Below are 8 hafnium vacancies with their defect formation energy and density of states near the Fermi level. All values were calculated with PBEsol using VASP.

| crystal | crystal structure | defect | defect formation energy (eV) | DOS within 0.4 eV of the Fermi level (states/eV per atom) |
|---|---|---|---|---|
| HfSi | Pnma | Hf vacancy, cell of 31 atoms | 1.97 | 0.4 |
| Hf2CoCu | P4/mmm | Hf vacancy, cell of 31 atoms | 2.15 | 0.8 |
| HfAl3 | I4/mmm | Hf vacancy, cell of 31 atoms | 2.29 | 0.3 |
| ZrHf | WC type | Hf vacancy, cell of 35 atoms | 2.29 | 1.0 |
| Hf2NbN3 | Immm | Hf vacancy, cell of 29 atoms | 2.60 | 0.3 |
| Hf2Mn | Fd-3m | Hf vacancy (6-fold site), cell of 23 atoms | 3.13 | 1.0 |
| HfMoPb2S4 | P-6m2 | Hf vacancy, cell of 31 atoms | 4.52 | 0.4 |
| Hf4BC3 | Pm-3m | Hf vacancy (next to 2 B and 4 C), cell of 31 atoms | 8.98 | 0.3 |

Density of states near the Fermi level does not follow defect formation energy in any clear way across these crystals. Of all entries, the Hf vacancy in Hf4BC3 has the highest defect formation energy, at 8.98 eV, and the Hf vacancy in HfSi the lowest, at 1.97 eV. All defects here are neutral. Energies are given for atom exchange with the pure elements.